Calculations with GLLB-SC in GPAW gave the effective hole mass and minimum direct gap of the 8 crystals of 5 elements in this table. All crystal structures had first been relaxed with PBE.

| crystal | structure | hole mass (mₑ) | minimum direct gap (eV) |
|---|---|---|---|
| KPbCO3F | P-6m2 | 0.800 | 6.346 |
| HfSiGe2N4O2 | P1 | 4.193 | 4.851 |
| Zn3Cd3TeSe3S2 | P31m | 0.335 | 1.744 |
| Li2CuTeS3I | Cm | 0.682 | 2.256 |
| TiSi2GeN4O2 | P1 | 3.421 | 4.577 |
| Mg3Zn3TeSe3S2 | P31m | 0.451 | 2.864 |
| NaZrTiBiO6 | Cm | 1.772 | 4.974 |
| Zn3Pb3TeSe3S2 | P31m | 0.717 | 2.152 |

HfSiGe2N4O2 has the largest effective hole mass in the table, 4.193 mₑ. Zn3Cd3TeSe3S2 has the smallest effective hole mass, 0.335 mₑ. Where the minimum direct gap is larger, the effective hole mass tends to be larger as well. The tendency does not hold for KPbCO3F against HfSiGe2N4O2. With a minimum direct gap of 6.346 eV against 4.851 eV, KPbCO3F still has an effective hole mass of 0.800 mₑ, which is smaller than the 4.193 mₑ of HfSiGe2N4O2. Split the table: 4 crystals contain sulfur, with a mean effective hole mass of 0.546 mₑ. The others average 2.546 mₑ.